**Calculated maximum zone-centre phonon frequency without LO shift, effective hole mass and effective electron mass, crystals that contain tellurium**

This table holds maximum zone-centre phonon frequency without LO shift, effective hole mass and effective electron mass of 14 crystals that contain tellurium. None of it is measured. I calculated everything with r2SCAN in GPAW. The mean atomic mass is not computed. I derived it from the formula.

\begin{tabular}{lrrrrr}
\hline
crystal & structure & max. phonon at Γ, no LO shift (cm⁻¹) & hole mass (mₑ) & mean atomic mass (u) & electron mass (mₑ) \\
\hline
CsKMgTe2 & P-4m2 & 230.8 & 1.3 & 90.3 & 0.27 \\
MgMnTeSe & Pmm2 & 271.8 & 0.9 & 71.5 & 0.47 \\
NaAlTe2 & I-42d & 330.9 & 0.5 & 76.3 & 0.23 \\
Li2Te & antifluorite & 302.0 & 0.5 & 47.2 & 0.35 \\
MgTe & zinc blende & 238.6 & 0.5 & 76.0 & 0.19 \\
Li2Ga2TeSe3 & C2 & 339.5 & 0.5 & 64.7 & 0.28 \\
MgZnTeSe & Pmm2 & 286.8 & 0.4 & 74.1 & 0.18 \\
MgCdTeSe & Pmm2 & 265.4 & 0.4 & 85.8 & 0.17 \\
Zn4TeSe3 & P-43m & 200.5 & 0.3 & 78.3 & 0.13 \\
Zn3HgTe4 & P3m1 & 190.1 & 0.2 & 113.4 & 0.09 \\
ZnTe & zinc blende & 175.6 & 0.2 & 96.5 & 0.11 \\
ZnCdTe2 & R3m & 171.4 & 0.2 & 108.2 & 0.10 \\
CdTe & zinc blende & 136.9 & 0.2 & 120.0 & 0.09 \\
GeTe & R3m & 157.6 & 0.2 & 100.1 & 0.18 \\
\hline
\end{tabular}

Crystals with a higher mean atomic mass mostly have a lower maximum zone-centre phonon frequency without LO shift. NaAlTe2 and MgMnTeSe go against this. NaAlTe2 has the higher mean atomic mass (76.3 u against 71.5 u), yet its maximum zone-centre phonon frequency without LO shift is higher: 330.9 cm⁻¹ against 271.8 cm⁻¹. Compare NaAlTe2 and MgTe: mean atomic mass 76.3 u and 76.0 u, nearly equal. Maximum zone-centre phonon frequency without LO shift 330.9 cm⁻¹ and 238.6 cm⁻¹, clearly apart.